The table lists the mean nearest-neighbour distance, density and effective electron mass of 11 crystals of space group C2/m, calculated with PBE+D3(BJ) in VASP.

```
crystal      mean nearest-neighbour distance (Å)  density (g/cm³)  electron mass (mₑ)
CdSbSe3                                     2.58            5.753                0.11
Li2P3                                       2.26            1.982                0.32
MgZnBr4                                     2.64            4.392                0.34
MgCdH4O4                                    1.22            3.795                0.37
AlAuCl4                                     2.39            4.378                0.49
Mg2CdCl6                                    2.52            2.986                0.53
ScSbS3                                      2.55            4.196                0.64
CuAsCl4                                     2.49            3.390                0.70
AgPH2O2                                     1.61            3.619                0.73
Mg3Bi2S2Cl8                                 2.59            3.836                0.94
YBr3                                        2.80            3.960                0.98
```

Sorting by the effective electron mass does not bring the mean nearest-neighbour distance into any recognizable order. The 3 crystals that contain cadmium have a mean effective electron mass of 0.34 mₑ, the others one of 0.64 mₑ. The effective electron mass ranges from 0.11 mₑ for CdSbSe3 to 0.98 mₑ for YBr3.